Overview of the calculated band gaps of crystals of space group P3m1 that contain selenium

For 10 crystals of space group P3m1 that contain selenium, the band gaps were calculated with PBEsol. The calculations were performed with PySCF, and the results are collected in the table. All calculations were performed on structures previously relaxed with r2SCAN. The mean atomic mass is not a calculated quantity. It follows directly from the chemical formula.

```json
[
  {"crystal": "Hg2SeS", "mean atomic mass (u)": 128.1, "band gap (eV)": 0.000},
  {"crystal": "SnPb5TeSe5", "mean atomic mass (u)": 139.8, "band gap (eV)": 0.206},
  {"crystal": "Zn2SeS", "mean atomic mass (u)": 60.4, "band gap (eV)": 1.254},
  {"crystal": "Hg4SeS3", "mean atomic mass (u)": 122.2, "band gap (eV)": 0.000},
  {"crystal": "Zn5SnTeSe5", "mean atomic mass (u)": 80.7, "band gap (eV)": 0.000},
  {"crystal": "Cd3TeSe2", "mean atomic mass (u)": 103.8, "band gap (eV)": 0.000},
  {"crystal": "ZnPbSeS", "mean atomic mass (u)": 95.9, "band gap (eV)": 0.458},
  {"crystal": "ZnCdSeS", "mean atomic mass (u)": 72.2, "band gap (eV)": 0.622},
  {"crystal": "Ge5SnTeSe5", "mean atomic mass (u)": 83.7, "band gap (eV)": 0.289},
  {"crystal": "Zn4SeS3", "mean atomic mass (u)": 54.6, "band gap (eV)": 1.466}
]
```

The band gaps and mean atomic masses in the table are broadly anticorrelated: crystals with a larger band gap mostly show a lower mean atomic mass. This trend is not followed by SnPb5TeSe5 and Zn5SnTeSe5. For SnPb5TeSe5, the band gap is 0.206 eV and the mean atomic mass is 139.8 u, while for Zn5SnTeSe5 they are 0.000 eV and 80.7 u. Thus the band gap of SnPb5TeSe5 is larger, but its mean atomic mass is higher. The 5 crystals that contain zinc have a mean band gap of 0.760 eV, whereas the mean for the remaining crystals is 0.099 eV. Band gaps calculated with PBEsol are usually smaller than measured ones.